Results for crystals that contain nickel: formation energy and net spin moment per atom

Calculations were carried out with VASP at the rev-vdW-DF2 level for 10 crystals that contain nickel. The formation energy and net spin moment per atom obtained are listed below.

| crystal | structure | formation energy (eV/atom) | net moment per atom (μB) |
|---|---|---|---|
| MnNi2Cl6 | C2/m | -0.887 | 1.000 |
| NiPbI4 | C2/m | -0.606 | 0.333 |
| FeNiP2S6 | C2 | -0.334 | 0.200 |
| MnNiSb2S6 | C2 | -0.329 | 0.247 |
| Ni2P2Se3S3 | R3 | -0.232 | 0.000 |
| NiCl2 | fluorite | -0.215 | 0.667 |
| CrNiAs2Se6 | C2 | -0.182 | 0.199 |
| NiSnP2Se6 | C2 | -0.144 | 0.168 |
| NiSiP2Se6 | C2 | -0.053 | 0.130 |
| CoNiN2Cl2 | Amm2 | 0.219 | 0.103 |

The net spin moment per atom ranges from 0.000 μB for Ni2P2Se3S3 to 1.000 μB for MnNi2Cl6. Where the net spin moment per atom is larger, the formation energy is mostly lower. A departure from this tendency is seen for NiCl2 and FeNiP2S6. Although the net spin moment per atom of NiCl2 (0.667 μB) is larger than that of FeNiP2S6 (0.200 μB), its formation energy is higher, at -0.215 eV/atom against -0.334 eV/atom. For the 3 entries that contain chlorine, the net spin moment per atom averages 0.590 μB. The remaining entries average 0.182 μB. It should be kept in mind that the synthesis of all these crystals is not demonstrated by such calculations, and some are known only on paper.